## Crystals that contain nitrogen: effective hole mass, band gap and formation energy

Set: 9 crystals that contain nitrogen. Quantities: effective hole mass, band gap and formation energy. Source: WC calculations in SIESTA. Mean atomic mass comes from the formula, not from the calculations.

| crystal | structure | hole mass (mₑ) | band gap (eV) | mean atomic mass (u) | formation energy (eV/atom) |
|---|---|---|---|---|---|
| CaMgNCl | I-4m2 | 1.124 | 1.36 | 28.5 | -1.4054 |
| Sc2AlGaN4 | Cm | 0.426 | 0.94 | 30.3 | -1.5616 |
| MgGeN2 | R-3m | 0.649 | 2.06 | 31.2 | -0.6265 |
| Al2Ga3InN6 | P31m | 0.480 | 2.08 | 38.5 | -0.9369 |
| VZn3N3 | P6_3/mmc | 0.165 | 0.53 | 41.3 | -0.4932 |
| YSc2InN4 | P2/m | 0.412 | 0.70 | 43.7 | -1.6587 |
| YInN2 | R3m | 1.587 | 0.72 | 57.9 | -0.9382 |
| CuBiNF | P3m1 | 2.054 | 0.44 | 76.4 | -0.2480 |
| ZrHgN2 | R-3m | 0.562 | 0.53 | 80.0 | -0.7588 |

The band gap is largest for Al2Ga3InN6 and smallest for CuBiNF. The two values are 2.08 eV and 0.44 eV. A higher mean atomic mass usually goes with a smaller band gap in this table. The trend fails for Al2Ga3InN6 against CaMgNCl. Mean atomic mass: 38.5 u and 28.5 u. Band gap: 2.08 eV and 1.36 eV. The band gap of Al2Ga3InN6 is larger despite the higher mean atomic mass. With WC, calculated band gaps usually come out below the measured ones.